The table below holds 17 crystals of the Cu3Au type. Its columns give the lattice parameter a, formation energy, Debye temperature and elastic constant C44. The values come from calculations with PET-MAD-S 1.6 in UPET.

| crystal | a (Å) | formation energy (eV/atom) | elastic Debye temperature (K) | C44 (GPa) |
|---|---|---|---|---|
| Al3Rh | 3.827 | −0.541 | 473.4 | 74.4 |
| Al3Cu | 3.871 | −0.064 | 444.1 | 38.6 |
| NbIr3 | 3.901 | −0.666 | 436.1 | 236.4 |
| Al3Ag | 4.008 | 0.012 | 358.9 | 32.5 |
| Cu3Au | 3.744 | −0.032 | 283.0 | 69.0 |
| ZnPt3 | 3.895 | −0.380 | 263.6 | 96.7 |
| InPt3 | 4.015 | −0.440 | 249.2 | 78.2 |
| CdPt3 | 4.009 | −0.243 | 225.0 | 68.6 |
| YIn3 | 4.613 | −0.537 | 218.3 | 31.6 |
| AgPt3 | 3.972 | 0.010 | 213.7 | 60.0 |
| ZrCd3 | 4.383 | −0.145 | 193.3 | 48.0 |
| NaSn3 | 4.707 | −0.067 | 185.6 | 18.6 |
| LaSn3 | 4.772 | −0.592 | 182.8 | 24.9 |
| BaIn3 | 4.992 | −0.364 | 181.7 | 22.9 |
| NaIn3 | 4.649 | −0.167 | 174.3 | 15.9 |
| ThSn3 | 4.708 | −0.451 | 169.7 | 35.0 |
| NaCd3 | 4.496 | −0.066 | 161.7 | 14.3 |

The highest Debye temperature in the table is that of Al3Rh. The lowest is that of NaCd3. A larger lattice parameter a usually means a lower Debye temperature in this table. The link is a tendency, not an exact one.

Compare LaSn3 with NaCd3. The lattice parameter a of LaSn3 is larger, 4.772 Å against 4.496 Å. But the Debye temperature of LaSn3 is higher, 182.8 K against 161.7 K. InPt3 and AgPt3 give another counterexample. Here InPt3 has a larger lattice parameter a than AgPt3, at 4.015 Å versus 3.972 Å. But the Debye temperature of InPt3 is higher, at 249.2 K versus 213.7 K. Split the table into two groups. The 3 crystals that contain aluminium average 425.5 K in Debye temperature. The rest average 224.1 K. Al3Ag and CdPt3 are a useful pair. They share nearly the same lattice parameter a (4.008 Å and 4.009 Å). Yet their Debye temperature is clearly different (358.9 K and 225.0 K).